The following mean nearest-neighbour distance and band gap of 9 crystals of space group I-42m come from calculations I ran in VASP with PBEsol. The mean atomic mass is not a calculated result but follows directly from the formula.

```
crystal     mean nearest-neighbour distance (Å)  band gap (eV)  mean atomic mass (u)
LiZr4CuSb6                                 2.86           0.00                  97.2
CdAg2GeTe4                                 2.68           0.00                 113.9
Hg4Te3S                                    2.67           0.00                 152.2
AlNi2AgTe4                                 2.51           0.00                  95.3
TiAu4S4                                    2.41           0.00                 107.1
NaCu2SbS4                                  2.36           0.25                  50.0
Ga4AsPN2                                   2.12           0.00                  51.6
Al4AsPN2                                   2.07           0.00                  30.2
CaMgTi2O6                                  2.01           2.31                  25.6
```

Of all entries, LiZr4CuSb6 shows the largest mean nearest-neighbour distance (2.86 Å) and CaMgTi2O6 the smallest (2.01 Å). Crystals with a larger mean nearest-neighbour distance mostly have a higher mean atomic mass as well. The tendency does not hold for LiZr4CuSb6 and Hg4Te3S. Although LiZr4CuSb6 has the larger mean nearest-neighbour distance, 2.86 Å compared with 2.67 Å, its mean atomic mass of 97.2 u is lower than the 152.2 u of Hg4Te3S.

Some of these crystals exist only on paper, and calculations of this kind do not show which of them can be made.